## Computed longitudinal speed of sound and mean nearest-neighbour distance for crystals that contain titanium

Using SevenNet, the longitudinal speed of sound and mean nearest-neighbour distance were calculated at the SevenNet-l3i5+D3(BJ) level for 16 crystals that contain titanium, and the values are summarised in the following table. Calculations of this kind do not show whether all of these crystals can be made, and some of them exist only on paper.

| crystal | structure | longitudinal speed of sound (km/s) | mean nearest-neighbour distance (Å) |
|---|---|---|---|
| Hf3TiSe8 | P1 | 3.64 | 2.605 |
| HfTiSe4 | Pc | 3.94 | 2.568 |
| Ba2HfTiSe6 | Fm-3m | 4.04 | 2.743 |
| HfTi3Se8 | P1 | 4.06 | 2.536 |
| HfTi2Pb3O9 | Cm | 4.37 | 2.032 |
| Ti2NiPtGe2 | P-4m2 | 5.24 | 2.455 |
| HfTiPb2O6 | Fm-3m | 5.47 | 2.155 |
| Ti2N2O | Cmc2_1 | 5.69 | 1.855 |
| Ba2TiPbO6 | Fm-3m | 5.87 | 2.192 |
| Sr2HfTiO6 | P4mm | 6.46 | 2.098 |
| MgHfTiO5 | C2/m | 6.56 | 1.947 |
| Y4Hf3TiO14 | R-3m | 6.67 | 2.085 |
| Mg3Ti2ZnSi2O12 | P1 | 6.82 | 1.782 |
| Y4HfTi3O14 | R-3m | 7.46 | 2.037 |
| MgTi2NiO6 | R3 | 7.78 | 1.907 |
| Ti2Si3C5 | R3m | 8.00 | 1.914 |

- Crystals with a higher longitudinal speed of sound generally have a smaller mean nearest-neighbour distance.
- Y4HfTi3O14 and Ti2N2O depart from this pattern: with 7.46 km/s against 5.69 km/s, Y4HfTi3O14 has the higher longitudinal speed of sound, yet its mean nearest-neighbour distance of 2.037 Å is larger than the 1.855 Å found for Ti2N2O.
- Ba2HfTiSe6 shows the largest mean nearest-neighbour distance (2.743 Å) and Mg3Ti2ZnSi2O12 the smallest (1.782 Å).